### Calculated maximum shift of a host atom, maximum gap near the Fermi level and defect formation energy of germanium vacancies

Below are maximum shift of a host atom, maximum gap near the Fermi level and defect formation energy of 10 germanium vacancies, all computed with PBEsol using the unnamed code.

| crystal | crystal structure | defect | max. shift of a host atom (Å) | max. gap near the Fermi level (eV) | defect formation energy (eV) |
|---|---|---|---|---|---|
| ZnGeO3 | R-3 | Ge vacancy, cell of 39 atoms | 0.408 | 2.0 | 10.44 |
| SiGe3Sn2N8 | R3m | Ge vacancy, cell of 27 atoms | 0.318 | 0.3 | 7.17 |
| Ge2SeS | – | Ge vacancy (next to 2 S and 1 Se), sheet, cell of 35 atoms | 0.298 | 1.0 | 0.79 |
| SiGe5N8 | Pm | Ge vacancy (site 4 of 5), cell of 27 atoms | 0.292 | 1.6 | 9.29 |
| SiGeSnN4 | Cm | Ge vacancy (6-fold site), cell of 27 atoms | 0.246 | 1.0 | 6.51 |
| Ti3GeO8 | C2/m | Ge vacancy, cell of 47 atoms | 0.236 | 1.9 | 10.21 |
| SiGe4SnN8 | R3m | Ge vacancy (4-fold site), cell of 27 atoms | 0.217 | 0.8 | 8.26 |
| Si2Ge3SnN8 | Pm | Ge vacancy (site 3 of 3), cell of 27 atoms | 0.181 | 1.4 | 9.06 |
| YNbGe2O8 | I-4 | Ge vacancy (site 1 of 2), cell of 23 atoms | 0.167 | 2.5 | 10.02 |
| Ge3N4 | I-43d | Ge vacancy, cell of 27 atoms | 0.102 | 1.1 | 7.97 |

Crystals whose maximum gap near the Fermi level is larger tend to have a higher defect formation energy as well. One case against the tendency is the Ge vacancy in Ge2SeS versus the Ge vacancy in SiGe3Sn2N8: maximum gap near the Fermi level 1.0 eV against 0.3 eV, but defect formation energy 0.79 eV against 7.17 eV, so the defect formation energy of the Ge vacancy in Ge2SeS is lower. For the 3 entries that contain oxygen, the mean defect formation energy comes to 10.22 eV, compared with 7.01 eV for the rest.